The defect formation energy, outward shift of the neighbours and maximum shift of a host atom of 12 point defects in crystals that contain molybdenum were calculated with rev-vdW-DF2 in VASP 6.6.1 and are tabulated below.

| crystal | crystal structure | defect | defect formation energy (eV) | mean outward shift of neighbours (Å) | max. shift of a host atom (Å) |
|---|---|---|---|---|---|
| TiMoTe4 | P-6m2 | Te-on-Ti antisite, cell of 24 atoms | 2.94 | 0.24 | 0.36 |
| MoTeSe | P3m1 | Se vacancy (site 1 of 4), cell of 35 atoms | 3.15 | 0.21 | 0.32 |
| W3MoTe8 | P-6m2 | W-on-Te antisite (site 3 of 4), cell of 36 atoms | 4.31 | −0.28 | 0.28 |
| WMoTe3Se | P3m1 | Mo-on-Te antisite (site 1 of 3), cell of 24 atoms | 3.93 | −0.25 | 0.27 |
| W3MoTe4S4 | P3m1 | Te vacancy (site 2 of 4), cell of 35 atoms | 1.70 | −0.19 | 0.22 |
| Mo2Te3Se | P3m1 | Mo vacancy (next to 6 Te), cell of 23 atoms | 2.93 | −0.09 | 0.10 |
| Mo4Te7Se | Pm | Te vacancy (site 6 of 7), cell of 23 atoms | 2.93 | −0.07 | 0.10 |
| MoSnS4 | P-6m2 | S-on-Sn antisite, +2.4% biaxial strain in the (0001) plane, cell of 24 atoms | 2.38 | −0.05 | 0.05 |
| WMoO6 | Amm2 | W-on-Mo antisite, cell of 32 atoms | −0.59 | 0.02 | 0.04 |
| WMoTe2S2 | P3m1 | Mo-on-W antisite, cell of 24 atoms | −0.46 | 0.00 | 0.01 |
| WMoSe4 | Pmmn | W-on-Mo antisite, cell of 24 atoms | 0.40 | 0.00 | 0.01 |
| WMo3S8 | Pmm2 | W-on-Mo antisite (site 2 of 3), cell of 24 atoms | 0.19 | 0.00 | 0.01 |

Averaged over the 8 crystals that contain tellurium, the maximum shift of a host atom is 0.21 Å, compared with 0.03 Å for the rest. The defect formation energy broadly follows the maximum shift of a host atom: crystals whose maximum shift of a host atom is larger mostly have a higher defect formation energy. The Te-on-Ti antisite in TiMoTe4 departs from this: its maximum shift of a host atom is larger than that of the W-on-Te antisite in W3MoTe8 (0.36 Å against 0.28 Å), yet its defect formation energy is lower (2.94 eV against 4.31 eV). The tendency likewise fails for the W-on-Mo antisite in WMoO6 and the W-on-Mo antisite in WMoSe4, since the W-on-Mo antisite in WMoO6 combines the larger maximum shift of a host atom, 0.04 Å against 0.01 Å, with a lower defect formation energy, −0.59 eV against 0.40 eV.

The defects are neutral, and their energies refer to atoms exchanged with the pure elements.